# Work function and density of states near the Fermi level for a set of films with (100) faces

In this example we computed the work function and density of states near the Fermi level of 13 films with (100) faces. Every calculation used vdW-DF-cx and was run in VASP. We did not relax the structures in this step. They had already been relaxed with PBEsol.

| crystal | crystal structure | film | work function (eV) | DOS within 0.2 eV of the Fermi level (states/eV per atom) |
|---|---|---|---|---|
| BaPd2As2(100) | I4/mmm | 8.9 Å | 3.8 | 0.390 |
| InAu3(100) | Pmmn | 9.4 Å | 5.0 | 0.413 |
| NiSi(100) | Pnma | 10.2 Å | 5.0 | 0.431 |
| VO2(100) | – | 11 Å, O at the surface | 5.9 | 0.475 |
| V5S2O8(100) | – | 11 Å, S at the surface | 5.9 | 0.491 |
| BaNiS2(100) | P4/nmm | 10.8 Å | 4.0 | 0.548 |
| Hf2Ge2BiSb(100) | – | 8 Å, Bi at the surface | 4.1 | 0.593 |
| MnCoGe2(100) | C2/m | 5.5 Å | 4.4 | 0.622 |
| ZrGa3(100) | I4/mmm | 5.8 Å | 4.2 | 0.649 |
| Ti2Si3Ge(100) | C2 | 4.2 Å | 4.4 | 0.656 |
| IrO2(100) | rutile | 6.7 Å | 6.3 | 0.788 |
| WMo(100) | Cmmm | 11.0 Å | 4.2 | 0.876 |
| V2CoRhGe2(100) | Pmn2_1 | 5.6 Å | 4.6 | 1.015 |

In this set of crystals, the work function told us little about the density of states near the Fermi level. We saw no clear pattern between them. The density of states near the Fermi level was highest for V2CoRhGe2(100) at 1.015 states/eV per atom and lowest for BaPd2As2(100) at 0.390 states/eV per atom.